This table covers 9 crystals of space group I4mm. For each crystal it gives the elastic constant C44, elastic constant C33 and elastic constant C12. The values come from calculations with MACE-MPA-0 in MACE.

```
crystal,C44 (GPa),C33 (GPa),C12 (GPa)
Ti3Al2Cu2,91,193,88
ZrHfZn,85,123,70
HfTiCrN3,69,405,176
TiCu2AgMo,68,151,113
NiMoGe,46,226,154
BaSrRuO4,39,172,79
W4Mo3,35,417,216
Ca4BiAs,22,84,15
La3BiCl4O4,18,54,45
```

W4Mo3 has the highest elastic constant C12, with 216 GPa. Ca4BiAs has the lowest, with 15 GPa. The elastic constant C12 and the elastic constant C33 tend to rise together. There may be exceptions. Not every pair follows the trend. For TiCu2AgMo, the elastic constant C12 is 113 GPa and the elastic constant C33 is 151 GPa. For Ti3Al2Cu2, they are 88 GPa and 193 GPa. So TiCu2AgMo has the higher elastic constant C12 but the lower elastic constant C33. These calculations do not settle whether each crystal can be made. Several may exist only on paper.